Here we list 8 point defects in crystals that contain tantalum together with their change in volume per atom and density of states near the Fermi level. The values are results of PBE calculations that we run in VASP.

\begin{tabular}{lrrrr}
\hline
crystal & crystal structure & defect & change in volume (\%) & DOS within 0.4 eV of the Fermi level (states/eV per atom) \\
\hline
TiTaNb2C2 & P3m1 & 25\% W & -0.3 & 0.52 \\
TaNb2V3N6 & P-6m2 & 5.56\% C & 0.3 & 0.26 \\
Ta2W & P4/mmm & V-doped, cell of 24 atoms & -1.0 & 0.95 \\
Ta3WN4 & P-6m2 & 25\% O & 9.4 & 0.29 \\
Ta & bcc & 12.5\% Mo & -1.8 & 1.22 \\
Ti3Ta3Al2C4 & P3m1 & Ge-doped, cell of 48 atoms & -0.3 & 0.33 \\
Ta2Ag2Te3S3 & Amm2 & 16.7\% As & 0.4 & 0.26 \\
TiTaNbC3 & P3m1 & Pb-doped, cell of 24 atoms & 3.5 & 0.37 \\
\hline
\end{tabular}

As a rule, where the change in volume per atom is larger, the density of states near the Fermi level is lower. Compare Pb-doped TiTaNbC3 with TaNb2V3N6 with 5.56% C: Pb-doped TiTaNbC3 has the larger change in volume per atom, 3.5 % against 0.3 %, while its density of states near the Fermi level of 0.37 states/eV per atom is higher than the 0.26 states/eV per atom of TaNb2V3N6 with 5.56% C.